### Results for films with (001) faces that contain iron: mean nearest-neighbour distance and surface energy

The table below collects the mean nearest-neighbour distance and surface energy of 7 films with (001) faces that contain iron, all of which were calculated with PET-OMat-S in UPET.

```
crystal         crystal structure    film  mean nearest-neighbour distance (Å)  surface energy (J/m²)
FeMo2(001)                   Fmmm  19.3 Å                                 2.59                   2.88
Fe(001)                       fcc  14.0 Å                                 2.44                   2.56
MnFe2(001)                   Fmmm  17.9 Å                                 2.43                   2.49
FeNiSi2(001)                 P2_1   8.9 Å                                 2.29                   2.43
Fe2Ni(001)                   Cmcm   5.1 Å                                 2.44                   2.41
Ga3Fe(001)               P4_2/mnm  16.5 Å                                 2.40                   1.51
Fe2SbAsS2(001)                P-1  10.8 Å                                 2.25                   0.91
```

There is a general tendency for the mean nearest-neighbour distance to increase along with the surface energy: a higher surface energy usually goes together with a larger mean nearest-neighbour distance. MnFe2(001) runs against this tendency: its surface energy of 2.49 J/m² is higher than that of Fe2Ni(001) (2.41 J/m²), yet its mean nearest-neighbour distance, 2.43 Å, is smaller than the 2.44 Å found for Fe2Ni(001). Of all the crystals listed, FeMo2(001) shows the highest surface energy (2.88 J/m²), while the lowest surface energy belongs to Fe2SbAsS2(001) (0.91 J/m²).